Crystals of three elements: minimum direct gaps

We look at 10 crystals of three elements. Their minimum direct gaps were calculated with rSCAN. The code was VASP 6.6.1. Before these calculations, the structures had been relaxed with PBE. Mean atomic mass comes from the formula alone. No calculation is needed.

```
crystal,structure,mean atomic mass (u),minimum direct gap (eV)
GaInO3,R3c,46.5,2.147
Mg2Cd3O5,R3m,46.6,0.447
AlBN2,Cm,16.5,3.274
MgCd2Se3,P6_3mc,81.0,1.459
CaSO4,Pmn2_1,22.7,6.495
NaYO2,I4_1/amd,36.0,4.875
AlBiO3,R32,56.8,1.561
Al3Ga2As5,R3m,59.5,1.288
AlTlH4,I-4m2,39.2,3.902
InCuO2,R-3m,52.6,0.968
```

- CaSO4 has the largest minimum direct gap, at 6.495 eV. Mg2Cd3O5 has the smallest, at 0.447 eV.
- Compare minimum direct gap and mean atomic mass. In most cases, the crystal with the larger minimum direct gap has the lower mean atomic mass.
- MgCd2Se3 and Mg2Cd3O5 are one exception. The minimum direct gap of MgCd2Se3 is larger (1.459 eV against 0.447 eV). But its mean atomic mass is higher (81.0 u against 46.6 u).